The table lists density, band gap and volume per atom for 10 crystals of space group P-62m, calculated with rev-vdW-DF2 in Quantum ESPRESSO. The mean atomic mass is fixed by the formula and is not a result of the runs.

| crystal | density (g/cm³) | mean atomic mass (u) | band gap (eV) | volume per atom (Å³) |
|---|---|---|---|---|
| AlBP2 | 2.238 | 25 | 0.0 | 18.50 |
| AlBN2 | 2.454 | 16 | 2.5 | 11.13 |
| GaB5N6 | 2.982 | 17 | 3.8 | 9.64 |
| GaBN2 | 3.902 | 27 | 2.4 | 11.55 |
| ScBN2 | 3.243 | 21 | 0.0 | 10.73 |
| Ga5BN6 | 4.771 | 37 | 1.7 | 12.86 |
| InB5N6 | 3.482 | 21 | 3.2 | 10.05 |
| BSbN2 | 5.390 | 40 | 0.0 | 12.37 |
| NbW2Mo3Se6S6 | 6.749 | 79 | 0.0 | 19.34 |
| AlB5N6 | 2.382 | 14 | 3.8 | 9.59 |

On the whole, volume per atom follows mean atomic mass: the higher the mean atomic mass, the larger the volume per atom, with exceptions. InB5N6 and AlBN2 go against this: InB5N6 has the higher mean atomic mass (21 u against 16 u) but the smaller volume per atom (10.05 Å³ against 11.13 Å³).